### Change in volume per atom and distance to the site's neighbours of point defects in crystals that contain selenium

Values: change in volume per atom and distance to the site's neighbours of 13 point defects in crystals that contain selenium, obtained from rev-vdW-DF2 calculations run in VASP 6.6.1.

| crystal | crystal structure | defect | change in volume (%) | mean distance to neighbours (Å) |
|---|---|---|---|---|
| W5Te4Se2S4 | Cm | 20% Sb | 7.15 | 2.794 |
| WMoTe2SeS | Cm | Sn-doped, cell of 24 atoms | 2.31 | 2.818 |
| WTeSe | P-6m2 | 25% Ta | 1.28 | 2.791 |
| WSeS | Pm | 25% Cl | 0.57 | 2.559 |
| MoTeSe | P-6m2 | 8.33% Nb | 0.23 | 2.677 |
| FeCuSe2 | P4/nmm | 12.5% Co | 0.21 | 2.483 |
| ZrHf3Te4Se4 | P3m1 | P-doped, cell of 36 atoms | −0.55 | 2.535 |
| Ga2SeS | R3m | P-doped, cell of 28 atoms | −1.03 | 2.353 |
| Ge2SnTe2Se | P3m1 | As-doped, cell of 24 atoms | −1.49 | 2.811 |
| HfReSe2S2 | P-6m2 | P-doped, +2.4% biaxial strain in the (0001) plane, cell of 24 atoms | −1.56 | 2.530 |
| Sn5Se7S3 | P3m1 | 4.76% P | −1.84 | 2.617 |
| Pt5Se3S7 | P3m1 | 20% Fe | −2.08 | 2.378 |
| Sb2Te2Se | Cm | 12.5% Si | −2.62 | 2.869 |

W5Te4Se2S4 with 20% Sb has the largest change in volume per atom in the table, 7.15 %, and Sb2Te2Se with 12.5% Si the smallest, −2.62 %. The distance to the site's neighbours does not follow the change in volume per atom in any clear way here. Mean change in volume per atom: 2.83 % for the 4 crystals that contain tungsten, −1.19 % for the rest.